**Calculated volume per atom, formation energy and lattice parameter c for crystals of space group P-6**

This table gives calculated values of the volume per atom, formation energy and lattice parameter c for 6 crystals of space group P-6, obtained with PW91 in SIESTA. The mean atomic mass is not a calculated result. It follows directly from the chemical formula.

| crystal | volume per atom (Å³) | formation energy (eV/atom) | c (Å) | mean atomic mass (u) |
|---|---|---|---|---|
| NbMoN2 | 11.331 | -0.9216 | 5.8048 | 54.22 |
| TaNbN2 | 11.613 | -1.4458 | 5.8468 | 75.47 |
| BaSrH3NO6 | 12.508 | -1.6753 | 3.6894 | 28.16 |
| Ti3Co3Si2Ge | 13.340 | -0.7100 | 3.7058 | 49.91 |
| Ti3Pt3Si2Ge | 15.485 | -0.8852 | 3.7688 | 95.29 |
| Sr6AlGaN6 | 19.555 | -1.0102 | 5.4186 | 50.46 |

Sorted by lattice parameter c, the crystals fall roughly into the same order by mean atomic mass. A larger lattice parameter c usually comes with a higher mean atomic mass. NbMoN2 and Ti3Pt3Si2Ge run against this tendency. Although the lattice parameter c of NbMoN2 is larger, 5.8048 Å as against 3.7688 Å, its mean atomic mass (54.22 u) is lower than that of Ti3Pt3Si2Ge (95.29 u). No crystal in the table exceeds the lattice parameter c of TaNbN2, which is 5.8468 Å, and none falls below that of BaSrH3NO6, which is 3.6894 Å.